### Crystals that contain barium: calculated shear modulus, elastic constant C44 and elastic constant C11

We calculated the shear modulus, elastic constant C44 and elastic constant C11 of 12 crystals that contain barium with MACE-MPA-0, using MACE, and collect the results in the table below. The mean atomic mass is included for reference and is fixed by the formula, independent of the calculations.

| crystal | shear modulus (GPa) | C44 (GPa) | C11 (GPa) | mean atomic mass (u) |
|---|---|---|---|---|
| BaNb2PbO6 (Fm-3m) | 56 | 44.4 | 274 | 62.63 |
| Ba4SrO5 (I4/m) | 37 | 35.0 | 116 | 71.69 |
| Ba2TaNbO6 (P4/mmm) | 75 | 61.3 | 297 | 64.45 |
| BaMgPt6O8 (Pm-3) | 62 | 61.2 | 264 | 91.26 |
| BaZrAl2O6 (P4/mmm) | 110 | 125.8 | 286 | 37.85 |
| Ba2HfPbO6 (Fm-3m) | 73 | 68.7 | 242 | 75.63 |
| BaTi2SnO6 (Fm-3m) | 95 | 102.3 | 288 | 44.78 |
| Ba2ZrNbO6 (Fm-3m) | 76 | 64.5 | 277 | 55.48 |
| BaZn2AsP (P3m1) | 29 | 26.2 | 101 | 74.80 |
| Ba2YNbO6 (P4/mmm) | 65 | 49.8 | 242 | 55.25 |
| BaCaSn2O6 (Fm-3m) | 85 | 79.8 | 268 | 51.08 |
| BaBe3O4 (P-62c) | 68 | 47.5 | 252 | 28.55 |

A higher shear modulus is, for most of the crystals, accompanied by a higher elastic constant C44. Comparing BaBe3O4 and BaMgPt6O8 shows a deviation from this behaviour, since BaBe3O4 combines a higher shear modulus (68 GPa against 62 GPa) with an elastic constant C44 that is lower (47.5 GPa against 61.2 GPa).